We calculated the elastic constant C13 and basal-plane phonon-limited resistivity at 300 K of 12 crystals of two elements. The calculations used PBEsol and were run in the unnamed plane-wave code.

| crystal | C13 (GPa) | basal-plane phonon-limited resistivity at 300 K (μΩ cm) |
|---|---|---|
| CuAg3 (I4/mmm) | 114 | 2 |
| Al3Ag (P4/mmm) | 55 | 4 |
| NbMo3 (P4/mmm) | 154 | 4 |
| VMo7 (P4/mmm) | 169 | 6 |
| TaB2 (I4_1/amd) | 179 | 8 |
| Ta3Mo (P4/mmm) | 179 | 12 |
| CuIr3 (P-6m2) | 194 | 13 |
| Ta2Re3 (R-3m) | 200 | 14 |
| Ta3In (P4/mmm) | 127 | 22 |
| NbC (NiAs type) | 201 | 51 |
| Zr3Mo2 (R-3m) | 90 | 64 |
| Sc2N (I4_1/amd) | 77 | 87 |

The data give no clear trend between the elastic constant C13 and the basal-plane phonon-limited resistivity at 300 K. The highest basal-plane phonon-limited resistivity at 300 K belongs to Sc2N, at 87 μΩ cm. The lowest belongs to CuAg3, at 2 μΩ cm.